## Computed estimated Vickers hardness, Poisson's ratio and elastic constant C44 for crystals of two elements

Below are calculated values for 8 crystals of two elements. The table gives the estimated Vickers hardness, Poisson's ratio and elastic constant C44, computed with SevenNet-0 in SevenNet.

| crystal | estimated Vickers hardness (GPa) | Poisson's ratio | C44 (GPa) |
|---|---|---|---|
| GeSn (zinc blende) | 2 | 0.3706 | 11.79 |
| GeSn (wurtzite) | 2 | 0.3673 | 11.45 |
| InSb (wurtzite) | 2 | 0.3457 | 11.37 |
| BP (zinc blende) | 10 | 0.3333 | 89.09 |
| InN (wurtzite) | 7 | 0.3156 | 42.63 |
| InN (zinc blende) | 7 | 0.3144 | 69.08 |
| Ge3C5 (P-43m) | 19 | 0.2957 | 177.31 |
| InP (zinc blende) | 5 | 0.2742 | 33.79 |

As a tendency, the estimated Vickers hardness is higher in crystals whose elastic constant C44 is higher.